## Crystals that contain oxygen: minimum direct gap and effective electron mass

The table lists minimum direct gap and effective electron mass for 18 crystals that contain oxygen, calculated with mBJ in VASP. The underlying structures come from a prior relaxation with PBEsol.

```json
[
  {"crystal": "ScAlO3", "structure": "R32", "minimum direct gap (eV)": 5.9, "electron mass (mₑ)": 2.671},
  {"crystal": "YScAl2O6", "structure": "R3", "minimum direct gap (eV)": 6.0, "electron mass (mₑ)": 1.886},
  {"crystal": "TiO2", "structure": "P4_2/nmc", "minimum direct gap (eV)": 3.5, "electron mass (mₑ)": 1.054},
  {"crystal": "ScAl2GaO6", "structure": "I-42m", "minimum direct gap (eV)": 3.8, "electron mass (mₑ)": 1.045},
  {"crystal": "GaNO4", "structure": "I-4", "minimum direct gap (eV)": 7.6, "electron mass (mₑ)": 0.704},
  {"crystal": "LiBiO3", "structure": "C2/m", "minimum direct gap (eV)": 2.3, "electron mass (mₑ)": 0.582},
  {"crystal": "SnCO4", "structure": "C2", "minimum direct gap (eV)": 3.3, "electron mass (mₑ)": 0.569},
  {"crystal": "HfSi3O8", "structure": "C222", "minimum direct gap (eV)": 6.3, "electron mass (mₑ)": 0.520},
  {"crystal": "KTlO", "structure": "C2/m", "minimum direct gap (eV)": 2.7, "electron mass (mₑ)": 0.491},
  {"crystal": "LiInO2", "structure": "R-3m", "minimum direct gap (eV)": 4.4, "electron mass (mₑ)": 0.447},
  {"crystal": "HfSiGePbO8", "structure": "P2", "minimum direct gap (eV)": 2.7, "electron mass (mₑ)": 0.434},
  {"crystal": "SnSb2O6", "structure": "P-31m", "minimum direct gap (eV)": 2.2, "electron mass (mₑ)": 0.411},
  {"crystal": "Mg2Zn3O5", "structure": "Imm2", "minimum direct gap (eV)": 3.2, "electron mass (mₑ)": 0.397},
  {"crystal": "AlGaAg2O4", "structure": "C2/m", "minimum direct gap (eV)": 2.5, "electron mass (mₑ)": 0.379},
  {"crystal": "In2Cd3SnO8", "structure": "Cm", "minimum direct gap (eV)": 2.0, "electron mass (mₑ)": 0.285},
  {"crystal": "SiSn3O8", "structure": "R-3", "minimum direct gap (eV)": 2.7, "electron mass (mₑ)": 0.250},
  {"crystal": "ScAlBi2O6", "structure": "P4/mmm", "minimum direct gap (eV)": 2.2, "electron mass (mₑ)": 0.234},
  {"crystal": "SnSO", "structure": "P2_13", "minimum direct gap (eV)": 1.0, "electron mass (mₑ)": 0.130}
]
```

In most cases, the effective electron mass increases as the minimum direct gap does. Against this tendency, HfSi3O8 has a larger minimum direct gap than TiO2 (6.3 eV against 3.5 eV) and still a smaller effective electron mass (0.520 mₑ against 1.054 mₑ). Averaged over the 4 crystals that contain scandium, the effective electron mass is 1.459 mₑ. For the rest it is 0.475 mₑ.